## Computed values of band gap and formation energy for crystals that contain yttrium

The table lists the band gap and formation energy of 18 crystals that contain yttrium, as calculated with PBEsol in VASP 6.6.1.

| crystal | structure | band gap (eV) | formation energy (eV/atom) |
|---|---|---|---|
| Y5Sb3 | P6_3/mcm | 0.00 | -1.025 |
| YSc4N5 | Immm | 0.00 | -2.009 |
| Y3TiN4 | Cmmm | 0.00 | -1.800 |
| YPb2 | P6/mmm | 0.00 | -0.260 |
| YVO3 | Pnma | 0.00 | -3.058 |
| YGaN2 | P-6m2 | 0.00 | -0.827 |
| CaYScTe2Se2 | P2/m | 0.47 | -1.615 |
| YScAl2N4 | Pmmm | 0.64 | -1.355 |
| Y2ScIn5N8 | Pm | 0.86 | -0.633 |
| KYMgN2 | P-4m2 | 1.09 | -0.738 |
| Y2MgSe4 | spinel | 1.22 | -1.695 |
| NaYO2 | P6_3/mmc | 1.95 | -2.695 |
| YNbPb2O6 | Fm-3m | 2.22 | -2.327 |
| Y5ScTa2O14 | C2/m | 3.40 | -3.447 |
| Y3Sc3Ta2O14 | C2 | 3.46 | -3.442 |
| LaY2AlO6 | Pmn2_1 | 3.66 | -3.293 |
| YScO3 | R3 | 4.31 | -3.566 |
| YF3 | Fm-3m | 5.81 | -3.882 |

Among these crystals, the formation energy of YPb2 is the highest, at -0.260 eV/atom. That of YF3 is the lowest, at -3.882 eV/atom. In most cases, the crystals with a higher formation energy are those with a smaller band gap. An exception is found in KYMgN2 and YSc4N5: although the formation energy of KYMgN2 is higher (-0.738 eV/atom against -2.009 eV/atom), its band gap is larger than that of YSc4N5 (1.09 eV against 0.00 eV).